Table of volume per atom and density for crystals of space group P6_3/mmc

We calculated the volume per atom and density of 7 crystals of space group P6_3/mmc. The method was PBE, and the program was VASP. The results are in the table. The mean atomic mass came from the formula alone, not from the calculations.

\begin{tabular}{lrrr}
\hline
crystal & volume per atom (Å³) & mean atomic mass (u) & density (g/cm³) \\
\hline
InBiO & 21.37 & 113 & 8.80 \\
Ir4Ru & 14.41 & 174 & 20.05 \\
KBF3 & 13.30 & 21 & 2.67 \\
Ir2Ru3 & 14.12 & 138 & 16.17 \\
PbO & 20.80 & 112 & 8.91 \\
GaGeSb2 & 24.95 & 96 & 6.42 \\
TaSi2 & 15.35 & 79 & 8.55 \\
\hline
\end{tabular}

Of all the crystals, GaGeSb2 reached the largest volume per atom: 24.95 Å³. KBF3 had the smallest volume per atom: 13.30 Å³. In these crystals, the volume per atom did not follow the density in any clear way. The density follows from two numbers: the mean atomic mass and the volume per atom. Divide the first by the second. In u and Å³, a factor of 1.6605 gives g/cm³.